Below are 14 crystals that contain tantalum with their density of states near the Fermi level and mean nearest-neighbour distance. All values come from PBEsol calculations run in VASP 6.6.1.

```
crystal      structure  DOS within 0.2 eV of the Fermi level (states/eV per atom)  mean nearest-neighbour distance (Å)
TiTa              R-3m                                                      1.496                                2.907
TiTa              P3m1                                                      1.451                                2.867
Ta3Cu2           P-3m1                                                      0.680                                2.581
TaMnGa2           Cmmm                                                      0.569                                2.663
TiTaGe2           Amm2                                                      0.476                                2.699
TiTa2Nb2N5        R-3m                                                      0.447                                2.165
TaReWP3             Cm                                                      0.395                                2.436
TaNbMoP3          P3m1                                                      0.378                                2.482
Ta2Nb2Mo2C3       C2/m                                                      0.369                                2.138
TiTaB2            R-3m                                                      0.354                                2.256
TaP              P-62m                                                      0.351                                2.418
Ta3Mo3N4          P4mm                                                      0.331                                2.157
HfTa3NbC5         I4mm                                                      0.307                                2.219
Ta3NbN4           Imm2                                                      0.049                                2.191
```

The highest density of states near the Fermi level in the table belongs to TiTa (R-3m) (1.496 states/eV per atom), the lowest to Ta3NbN4 (0.049 states/eV per atom). There is a general tendency for the density of states near the Fermi level to be higher in crystals where the mean nearest-neighbour distance is larger. TaP and TiTa2Nb2N5 break the pattern. TaP has the larger mean nearest-neighbour distance, 2.418 Å to 2.165 Å, but its density of states near the Fermi level is lower, 0.351 states/eV per atom to 0.447 states/eV per atom.